I calculated the densities of states near the Fermi level of 15 crystals of space group Amm2 with WC, using GPAW, and put the results in the table below. The crystal structures come from a prior r2SCAN relaxation. I didn't compute the mean atomic mass. It is simply worked out from the formula.

| crystal | DOS within 0.2 eV of the Fermi level (states/eV per atom) | mean atomic mass (u) |
|---|---|---|
| NiCu5Sn2 | 0.40 | 77 |
| Ti3CoPd2Ge3 | 0.82 | 70 |
| Ta3CoPd2Ge3 | 0.74 | 115 |
| WMoSi3Ge | 0.10 | 73 |
| VMoSi3Ge | 0.37 | 51 |
| ZrNbGe2O6 | 0.36 | 43 |
| HfTaNbN3 | 0.42 | 82 |
| Pd2Pt3RuSi3 | 0.45 | 109 |
| Zr3CoPd2Ge3 | 0.71 | 85 |
| TiAl2CoNi2 | 0.63 | 46 |
| Ni3Pd2RuSi3 | 0.47 | 64 |
| TiTaNbN3 | 0.50 | 61 |
| In2Cu3Bi | 0.35 | 105 |
| TaNbVN3 | 0.14 | 61 |
| NbW3Mo2 | 0.46 | 139 |

I get the highest density of states near the Fermi level for Ti3CoPd2Ge3, 0.82 states/eV per atom, and the lowest density of states near the Fermi level for WMoSi3Ge, 0.10 states/eV per atom. The density of states near the Fermi level tells you little about the mean atomic mass in this table. I don't see a consistent pattern.